Calculated values of work function and density of states near the Fermi level are given below for 6 films with (100) faces that contain oxygen. All were obtained with PBE in VASP 6.6.1. Structures relaxed previously with LDA were used for these calculations.

```
crystal	crystal structure	film	work function (eV)	DOS within 0.2 eV of the Fermi level (states/eV per atom)
WO2(100)	rutile	12.3 Å	5.91	0.324
V5Se2O8(100)	–	11 Å, Se at the surface	4.89	0.439
Ti3Ir3Se2O10(100)	–	10 Å, Se at the surface	5.77	0.604
Ti3Ir3S2O10(100)	–	10 Å, S at the surface	6.16	0.611
TiIrO4(100)	–	10 Å, O at the surface	5.79	0.612
VO2(100)	P4_2/mnm	6.8 Å	5.45	0.838
```

The highest density of states near the Fermi level in the table is found for VO2(100) (0.838 states/eV per atom), the lowest for WO2(100) (0.324 states/eV per atom). For the crystals listed, the density of states near the Fermi level shows no clear dependence on the work function.